## Crystals with the Heusler structure: calculated lattice parameters a

The table below collects the calculated lattice parameters a of 7 crystals with the Heusler structure, obtained with revPBE in GPAW 26.7.0. Only the mean atomic mass was not calculated, since it follows directly from the formula.

| crystal | a (Å) | mean atomic mass (u) |
|---|---|---|
| VAlFe2 | 5.7484 | 47.40 |
| AlFe2Mo | 5.8819 | 58.66 |
| InFeCo2 | 6.0192 | 72.13 |
| AlRu2Mo | 6.1378 | 81.27 |
| SrCaCd2 | 8.0392 | 88.13 |
| TiTaRu2 | 6.2848 | 107.74 |
| Y2ZnHg | 7.3783 | 110.95 |

The lattice parameter a ranges from 5.7484 Å for VAlFe2 to 8.0392 Å for SrCaCd2. Broadly, the mean atomic mass and the lattice parameter a move in the same direction: the higher the one, the larger the other, with some exceptions. For TiTaRu2, the mean atomic mass of 107.74 u exceeds the 88.13 u of SrCaCd2, yet its lattice parameter a is smaller, 6.2848 Å against 8.0392 Å, contrary to the trend. The 3 crystals that contain iron have a mean lattice parameter a of 5.8832 Å, the others one of 6.9600 Å.